### Crystals that contain silver: band gaps

For 8 crystals that contain silver we list here the band gaps, which were obtained from calculations with HSE06@PBE, carried out in GPAW. It should be said that the structures were not relaxed in these calculations but had been relaxed beforehand with rev-vdW-DF2. The mean atomic mass is listed alongside the calculated values, although it follows simply from the composition given by the formula.

| crystal | structure | band gap (eV) | mean atomic mass (u) |
|---|---|---|---|
| Ag2ReCl6 | R-3 | 2.3 | 68 |
| AgBiHN | R3m | 1.2 | 83 |
| Ag2PbPI | P3m1 | 1.3 | 116 |
| Ag2TeO3 | Pma2 | 2.4 | 65 |
| AgBiS2 | P3m1 | 2.2 | 95 |
| InAgBrCl | Amm2 | 1.8 | 85 |
| Ag2PbSbI | P3m1 | 0.9 | 134 |
| Ag2PbBiI | P3m1 | 0.6 | 152 |

A tendency can be seen between the two properties, in that a higher mean atomic mass usually comes with a smaller band gap. Compare AgBiS2 and AgBiHN. Although the mean atomic mass of AgBiS2 is higher (95 u against 83 u), its band gap (2.2 eV) is larger than the 1.2 eV of AgBiHN. A mean band gap of 0.9 eV is found for the 3 crystals that contain lead, and of 2.0 eV for the rest.

A calculation of this kind cannot decide whether a crystal can be made, and some of the crystals here exist only on paper.